Mean nearest-neighbour distance and surface energy of films with (010) faces

The table lists mean nearest-neighbour distance and surface energy for 10 films with (010) faces, calculated with PBE in CP2K.

| crystal | crystal structure | film | mean nearest-neighbour distance (Å) | surface energy (J/m²) |
|---|---|---|---|---|
| ZrTiNb2N4(010) | C2/m | 6.3 Å | 2.0663 | 2.49 |
| Nb2O5(010) | Pmmn | 19.3 Å | 1.8657 | 0.59 |
| HfTiO4(010) | P2_1/m | 3.6 Å | 1.8707 | 0.48 |
| YNi(010) | Pnma | 4.1 Å | 2.4922 | 1.23 |
| TiAl2(010) | Cmmm | 18.1 Å | 2.7297 | 1.57 |
| HfSi(010) | Pnma | 5.6 Å | 2.5393 | 1.84 |
| Ta2O5(010) | Pmmn | 19.7 Å | 1.9003 | 0.66 |
| NiPdSi2(010) | Pmn2_1 | 5.4 Å | 2.3521 | 1.66 |
| WMoO4(010) | Cmmm | 3.5 Å | 1.9528 | 1.20 |
| WMoSi2Ge2(010) | Amm2 | 9.3 Å | 2.5553 | 1.89 |

Where the surface energy is higher, the mean nearest-neighbour distance is usually larger too. Compare ZrTiNb2N4(010) with TiAl2(010): surface energy 2.49 J/m² and 1.57 J/m², mean nearest-neighbour distance 2.0663 Å and 2.7297 Å. Here the higher surface energy comes with the smaller mean nearest-neighbour distance. Of all entries, ZrTiNb2N4(010) reaches the highest surface energy (2.49 J/m²), while HfTiO4(010) has the lowest (0.48 J/m²).